Calculations with LDA in GPAW gave the mean nearest-neighbour distance and effective electron mass shown below for 6 crystals that contain iron.

| crystal | structure | mean nearest-neighbour distance (Å) | electron mass (mₑ) |
|---|---|---|---|
| TaFeSb | half-Heusler | 2.526 | 0.3 |
| FeAsS | P2_1/c | 2.208 | 2.7 |
| BaCaFeH6 | F-43m | 1.819 | 1.3 |
| BaMgFeH6 | F-43m | 1.795 | 0.9 |
| BaCdFeH6 | F-43m | 1.792 | 1.0 |
| Mg2FeH6 | Fm-3m | 1.692 | 0.9 |

No clear relation between the mean nearest-neighbour distance and the effective electron mass is apparent in these data. The mean nearest-neighbour distance ranges from 1.692 Å for Mg2FeH6 to 2.526 Å for TaFeSb. Some of these crystals exist only on paper, and calculations of this kind do not show which ones can be made.